**Computed lattice parameter c, mean nearest-neighbour distance and density of selected crystals of the NiAs type that contain lead**

The table lists the lattice parameter c, mean nearest-neighbour distance and density of 7 crystals of the NiAs type that contain lead, calculated with PBEsol in VASP 6.6.1.

| crystal | c (Å) | mean nearest-neighbour distance (Å) | density (g/cm³) |
|---|---|---|---|
| IrPb | 5.6056 | 2.7673 | 15.995 |
| PtPb | 5.4700 | 2.7858 | 15.222 |
| PbSe | 7.4846 | 3.0693 | 8.257 |
| PbTe | 7.8515 | 3.2426 | 8.182 |
| SiPb | 7.4250 | 2.9122 | 8.044 |
| PbS | 7.2730 | 2.9694 | 7.630 |
| MgPb | 6.0541 | 3.0362 | 6.999 |

Among the listed crystals, mean nearest-neighbour distance is largest for PbTe (3.2426 Å) and smallest for IrPb (2.7673 Å). Crystals with a larger lattice parameter c tend to have a larger mean nearest-neighbour distance. SiPb deviates from this trend: its lattice parameter c (7.4250 Å) exceeds that of MgPb (6.0541 Å), yet its mean nearest-neighbour distance (2.9122 Å) is smaller than that of MgPb (3.0362 Å). Moving down the group, the mean nearest-neighbour distance grows without interruption (PbS 2.9694 Å, PbSe 3.0693 Å, PbTe 3.2426 Å).